A table of crystals that contain tellurium and their extinction coefficient at 193 nm, band gap, mean nearest-neighbour distance and density

This table collects 7 crystals that contain tellurium together with their extinction coefficient at 193 nm, band gap, mean nearest-neighbour distance and density. The values come from calculations with WC, run in GPAW. Band gaps from WC tend to come out smaller than measured values. Calculations of this kind say nothing about whether each of these crystals can be made, and some of them exist only on paper.

```
crystal	extinction coefficient at 193 nm	band gap (eV)	mean nearest-neighbour distance (Å)	density (g/cm³)
TeO2 (P4_12_12)	1.464	2.9	1.90	6.13
Al2TeSeS (Cc)	2.119	2.4	2.37	3.69
AlGaTeSeS (Cc)	2.077	1.8	2.38	4.19
Ga2TeSeS (Cc)	2.026	1.7	2.40	4.68
Ag4TeSe5 (I4/m)	1.577	0.0	2.72	7.55
Ag4TeS5 (I4/m)	1.698	0.0	2.60	6.43
Ag4TeSe2S3 (C2/m)	1.651	0.0	2.64	6.92
```

As a general tendency, the extinction coefficient at 193 nm is lower where the density is higher. Ag4TeSe2S3 and TeO2 go against this. With 6.92 g/cm³, Ag4TeSe2S3 has the higher density (for TeO2 it is 6.13 g/cm³), but the extinction coefficient at 193 nm of Ag4TeSe2S3, 1.651, is higher than that of TeO2, 1.464. The extinction coefficient at 193 nm runs from 1.464 for TeO2 up to 2.119 for Al2TeSeS.